Outward shift of the neighbours and maximum gap near the Fermi level of cadmium vacancies

The table below gathers 14 cadmium vacancies and gives their outward shift of the neighbours and maximum gap near the Fermi level, all calculated with PBE in VASP.

| crystal | crystal structure | defect | mean outward shift of neighbours (Å) | max. gap near the Fermi level (eV) |
|---|---|---|---|---|
| Li2CdGeO4 | C222_1 | Cd vacancy, cell of 31 atoms | 0.21 | 2.34 |
| ZnCdGe2O6 | R3 | Cd vacancy, cell of 39 atoms | -0.01 | 2.04 |
| ZnCdSn2O6 | R3 | Cd vacancy, cell of 39 atoms | 0.06 | 1.22 |
| Cd2Sn3O8 | C2/m | Cd vacancy, cell of 25 atoms | 0.11 | 1.14 |
| AlInCdO4 | R3m | Cd vacancy, cell of 27 atoms | 0.04 | 1.13 |
| MgZnCdO3 | Cm | Cd vacancy (site 2 of 2), cell of 35 atoms | 0.07 | 0.98 |
| ZnCdTeSe | P3m1 | Cd vacancy, cell of 35 atoms | -0.19 | 0.84 |
| In2CdO4 | spinel | Cd vacancy, cell of 27 atoms | 0.12 | 0.82 |
| GaInCdO4 | Imma | Cd vacancy, cell of 27 atoms | 0.09 | 0.75 |
| ZnCdTe2 | R3m | Cd vacancy, cell of 27 atoms | -0.29 | 0.73 |
| CdTe | zinc blende | Cd vacancy, cell of 31 atoms | -0.24 | 0.72 |
| Cd5Te3Se2 | Cm | Cd vacancy (site 1 of 5), cell of 29 atoms | -0.13 | 0.69 |
| Cd8Te6SeS | Pmm2 | Cd vacancy (next to 1 Se and 3 Te), cell of 31 atoms | -0.24 | 0.61 |
| ZnCd4Te3S2 | R3m | Cd vacancy (next to 1 S and 3 Te), cell of 29 atoms | -0.30 | 0.21 |

There is a general trend linking the two properties. Crystals whose outward shift of the neighbours is larger mostly have a maximum gap near the Fermi level that is larger too. The trend does not always hold. The Cd vacancy in In2CdO4 has a larger outward shift of the neighbours than the Cd vacancy in ZnCdGe2O6 (0.12 Å against -0.01 Å), yet its maximum gap near the Fermi level is smaller: 0.82 eV compared with 2.04 eV. The largest outward shift of the neighbours in the table belongs to the Cd vacancy in Li2CdGeO4, at 0.21 Å, while the Cd vacancy in ZnCd4Te3S2 sits at the other end with -0.30 Å.